Computed electron affinity, band gap and ionisation energy for films that contain oxygen

For 9 films that contain oxygen we calculated the electron affinity, band gap and ionisation energy with TPSS, using VASP. The results are collected in the table below. Prior to these calculations, all structures were relaxed with r2SCAN.

<table>
<tr><th>crystal</th><th>crystal structure</th><th>film</th><th>electron affinity (eV)</th><th>band gap (eV)</th><th>ionisation energy (eV)</th></tr>
<tr><td>BeO(001)</td><td>P4_2/mnm</td><td>13.4 Å</td><td>1.25</td><td>5.72</td><td>6.977</td></tr>
<tr><td>SiO2(0001)</td><td>P3_221</td><td>9.1 Å</td><td>4.34</td><td>4.07</td><td>8.408</td></tr>
<tr><td>SiGeO4(100)</td><td>Cmmm</td><td>9.2 Å</td><td>4.94</td><td>2.91</td><td>7.842</td></tr>
<tr><td>Hf2N2O(101)</td><td>I4/mmm</td><td>7.4 Å</td><td>2.26</td><td>2.68</td><td>4.948</td></tr>
<tr><td>TaNO(001)</td><td>P2_1/c</td><td>5.2 Å</td><td>4.44</td><td>1.98</td><td>6.424</td></tr>
<tr><td>ThSO(100)</td><td>P4/nmm</td><td>9.8 Å</td><td>2.91</td><td>1.97</td><td>4.880</td></tr>
<tr><td>In2O3(0001)</td><td>R-3c</td><td>9.7 Å</td><td>4.73</td><td>1.53</td><td>6.261</td></tr>
<tr><td>ZnO(110)</td><td>zinc blende</td><td>6.4 Å</td><td>4.39</td><td>1.44</td><td>5.837</td></tr>
<tr><td>Cs2O(11-20)</td><td>R-3m</td><td>10.3 Å</td><td>1.11</td><td>0.99</td><td>2.101</td></tr>
</table>

Of the crystals considered, BeO(001) has the largest band gap, at 5.72 eV, whereas Cs2O(11-20), at 0.99 eV, has the smallest. A larger band gap is, on the whole, accompanied by a higher ionisation energy. Hf2N2O(101) and In2O3(0001) depart from this pattern: with 2.68 eV against 1.53 eV, Hf2N2O(101) has the larger band gap, yet its ionisation energy of 4.948 eV is lower than the 6.261 eV found for In2O3(0001). ThSO(100) and ZnO(110) likewise run against the trend, since ThSO(100) has the larger band gap (1.97 eV against 1.44 eV) but a lower ionisation energy (4.880 eV against 5.837 eV).